Electron affinity, ionisation energy and band gap of films with (110) faces

Each row of the table is one of 6 films with (110) faces, and the columns give the electron affinity, ionisation energy and band gap. These values were obtained by calculation with PBEsol in SIESTA. The geometry of each crystal comes from an earlier relaxation with PBE, a separate method.

| crystal | crystal structure | film | electron affinity (eV) | ionisation energy (eV) | band gap (eV) |
|---|---|---|---|---|---|
| Al2O3(110) | C2/m | 5.7 Å | 3.5 | 7.298 | 3.8 |
| GaN(110) | zinc blende | 6.4 Å | 4.2 | 5.729 | 1.6 |
| TiC(110) | zinc blende | 6.7 Å | 3.1 | 3.388 | 0.3 |
| CsTlICl(110) | P4mm | 10.5 Å | 2.0 | 4.958 | 3.0 |
| ScN(110) | rock salt | 9.6 Å | 2.8 | 3.171 | 0.4 |
| NbBO4(110) | I4_1/amd | 8.9 Å | 5.2 | 7.736 | 2.5 |

A crystal with a higher ionisation energy will, more often than not, also have a larger band gap. The trend breaks for GaN(110) and CsTlICl(110): GaN(110) has a higher ionisation energy (5.729 eV, against 4.958 eV for CsTlICl(110)), but the band gap of GaN(110) is smaller, at 1.6 eV against 3.0 eV. The largest band gap belongs to Al2O3(110) (3.8 eV), the smallest to TiC(110) (0.3 eV).